Notes on maximum atomic spin moment, mean nearest-neighbour distance and density of crystals that contain iron

The table below lists the maximum atomic spin moment, mean nearest-neighbour distance and density of 8 crystals that contain iron, which I calculated with PBE in VASP.

| crystal | structure | max. spin moment of an atom (μB) | mean nearest-neighbour distance (Å) | density (g/cm³) |
|---|---|---|---|---|
| FeAgPt2 | P4/mmm | 3.248 | 2.77 | 15.0 |
| BaFeAgAs2 | I-4m2 | 2.888 | 2.75 | 6.5 |
| Fe3Pd3Pt2 | P-4m2 | 3.076 | 2.71 | 12.7 |
| Ga2Fe | P4/mmm | 1.943 | 2.55 | 7.3 |
| MnFe2CoNi2 | P2/m | 3.206 | 2.46 | 8.1 |
| HfFe6Si6 | P6/mmm | 1.242 | 2.41 | 7.1 |
| MgFe4NiO8 | R3m | 3.853 | 1.95 | 4.8 |
| Fe3C2 | I4/mmm | 2.122 | 1.89 | 6.9 |

MgFe4NiO8 has the largest maximum atomic spin moment in the table, 3.853 μB, and HfFe6Si6 has the smallest maximum atomic spin moment, 1.242 μB. The mean nearest-neighbour distance and the maximum atomic spin moment do not appear to be related in any clear way here.